# Densities of states near the Fermi level in crystals of space group C2/m

Here we look at 17 crystals of space group C2/m. The table shows their densities of states near the Fermi level. We calculated these values with r2SCAN, using VASP. All structures had been relaxed in advance. That relaxation used PBEsol, a different method. One column is different from the others. The mean atomic mass comes from the formula, not from the calculations.

```
crystal      mean atomic mass (u)  DOS within 0.2 eV of the Fermi level (states/eV per atom)
Ti2Ta2Nb2C3                 75.50                                                       0.39
TaNbW2                     160.38                                                       0.68
NiCu6                       62.85                                                       0.41
LiCuAgTe2                   86.71                                                       0.34
NbMo2Se4                    85.81                                                       0.49
CoCuAu2                    129.10                                                       0.48
Nb2Co7                      66.48                                                       1.17
W2Mo3                      131.11                                                       0.50
Mn2Fe3                      55.48                                                       0.96
Al6FeMo                     39.21                                                       0.38
V2H                         34.30                                                       0.68
Ni4SiGe                     55.91                                                       0.36
Al2Cu3                      48.92                                                       0.19
ZrAl6W                      54.62                                                       0.21
Mn3Ga2Fe3                   58.97                                                       0.53
Ti3Al4                      35.93                                                       0.65
HfTi4N5                     44.00                                                       0.39
```

The density of states near the Fermi level is highest for Nb2Co7. Its value is 1.17 states/eV per atom. The density of states near the Fermi level is lowest for Al2Cu3. Its value is 0.19 states/eV per atom. Next, compare the density of states near the Fermi level with the mean atomic mass. In this table, the two show no clear relation.